# Crystals that contain silicon with their calculated transverse speed of sound, volume per atom and longitudinal speed of sound

Listed are 18 crystals that contain silicon and their transverse speed of sound, volume per atom and longitudinal speed of sound. The calculations used PET-OMAD-S and were carried out in UPET 0.3.1.

```
crystal          structure  transverse speed of sound (km/s)  volume per atom (Å³)  longitudinal speed of sound (km/s)
CrSi2               P6_222                               5.2                11.597                               8.704
VMoSi4                C2/m                               5.2                12.899                               8.331
V2SiC               P4/mmm                               4.4                11.444                               8.057
ZrTiV2Si4               Pm                               4.4                14.400                               7.511
TiNiSi        half-Heusler                               4.3                14.030                               7.293
Si9Sn                 Imm2                               3.8                21.202                               6.885
Zr2TiTaSi8            Amm2                               4.0                15.249                               6.713
ZrTi3Si2Ge2             Pm                               3.8                15.779                               6.532
Si14GePb             P-42m                               3.6                21.121                               6.434
WMoSi2Ge2             Amm2                               4.0                14.088                               6.431
Si10Ge5Sn               P1                               3.4                21.532                               6.041
ZrWSi2Ge2             Amm2                               3.3                15.416                               5.733
TaW2Si3                 Cm                               3.2                14.667                               5.592
CuSiAsS                R3m                               2.9                18.728                               5.487
NiPt3Si8             Pm-3m                               1.8                15.179                               4.838
SiGe4Sn              I-4m2                               2.5                24.040                               4.544
Hf2Si               I4/mcm                               2.6                18.223                               4.418
AlAgSiTe2Se2            C2                               1.9                26.749                               3.396
```

In most pairs of crystals, the one with the higher transverse speed of sound has the smaller volume per atom. Compare Si9Sn with NiPt3Si8. With 3.8 km/s against 1.8 km/s, Si9Sn has the higher transverse speed of sound. Its volume per atom, however, is larger, at 21.202 Å³ against 15.179 Å³. Whether all of these crystals can be made is not answered by such calculations. Some exist only on paper.